Calculated densities of states near the Fermi level of crystals of space group Pnma

For 8 crystals of space group Pnma, the densities of states near the Fermi level were calculated with AM05. The calculations were performed with SIESTA 5.4.2, and the results are collected in the table. The structures used here were obtained from a previous relaxation with PBEsol. The column for the mean atomic mass contains no calculated results, since this quantity is determined by the formula.

```
crystal  DOS within 0.2 eV of the Fermi level (states/eV per atom)  mean atomic mass (u)
HfSi                                                         0.222                103.29
ZrSi                                                         0.255                 59.65
NiSi                                                         0.257                 43.39
NiGe                                                         0.277                 65.66
AlNi                                                         0.375                 42.84
FeP                                                          0.523                 43.41
MnAs                                                         0.551                 64.93
FeAs                                                         0.813                 65.38
```

Of the crystals listed, FeAs has the highest density of states near the Fermi level (0.813 states/eV per atom) and HfSi the lowest density of states near the Fermi level (0.222 states/eV per atom). When the crystals are compared by density of states near the Fermi level, no consistent trend in the mean atomic mass is observed. The mean density of states near the Fermi level amounts to 0.245 states/eV per atom for the 3 crystals that contain silicon and to 0.508 states/eV per atom for all other crystals in the table.